This entry records the band gap, ionisation energy and electron affinity of 7 films that contain oxygen. The values came from HISS calculations run in the unnamed code. Geometry: relaxed with r2SCAN prior to the calculations recorded here.

| crystal | crystal structure | film | band gap (eV) | ionisation energy (eV) | electron affinity (eV) |
|---|---|---|---|---|---|
| BaSrCa2Sb2O(100) | I4mm | 4.8 Å | 1.2 | 2.7 | 1.492 |
| Mg4NiO5(100) | C2/m | 17.1 Å | 1.0 | 4.5 | 3.466 |
| Cu2O(311) | Pn-3m | 5.1 Å | 2.5 | 6.5 | 4.008 |
| AuO(110) | P2_1/c | 14.0 Å | 0.7 | 7.1 | 6.381 |
| BiVO4(101) | I4_1/a | 14.0 Å | 4.1 | 7.3 | 3.128 |
| V2O5(100) | Pmmn | 8.8 Å | 3.8 | 9.0 | 5.181 |
| SiO2(101) | P4_12_12 | 8.2 Å | 8.4 | 10.7 | 2.297 |

At the top of the range for band gap stood SiO2(101) with 8.4 eV, and at the bottom stood AuO(110) with 0.7 eV. A larger band gap tended to go with a higher ionisation energy in this table. BaSrCa2Sb2O(100) and AuO(110) were one exception. Although BaSrCa2Sb2O(100) had the larger band gap (1.2 eV, against 0.7 eV for AuO(110)), its ionisation energy of 2.7 eV was lower than the 7.1 eV of AuO(110).